The table below lists density and volume per atom for 9 crystals of space group Imm2 that contain carbon. All values were calculated with PET-OMAD-S in UPET.

| crystal | density (g/cm³) | volume per atom (Å³) |
|---|---|---|
| Si7Ge4C3 | 3.934 | 15.773 |
| Si4Ge2SnC3 | 4.591 | 14.915 |
| Si3GeC2 | 3.829 | 13.075 |
| Hf2TaNbC4 | 12.212 | 11.539 |
| ZrHfTa2NbC5 | 11.333 | 11.495 |
| TiTa3NbC5 | 11.478 | 10.759 |
| Ta2NbV2C5 | 10.094 | 10.146 |
| Ti5Mo2C3N4 | 6.435 | 9.646 |
| SiC2 | 3.308 | 8.718 |

- The volume per atom of Si7Ge4C3 is the largest in the set (15.773 Å³). The volume per atom of SiC2 is the smallest (8.718 Å³).
- There is no clear trend between the density and the volume per atom here.
- Density is the mean atomic mass divided by the volume per atom. With mass in u and volume in Å³, multiply by 1.6605 to get g/cm³.
- The 3 crystals that contain germanium have a mean volume per atom of 14.588 Å³. The others average 10.384 Å³.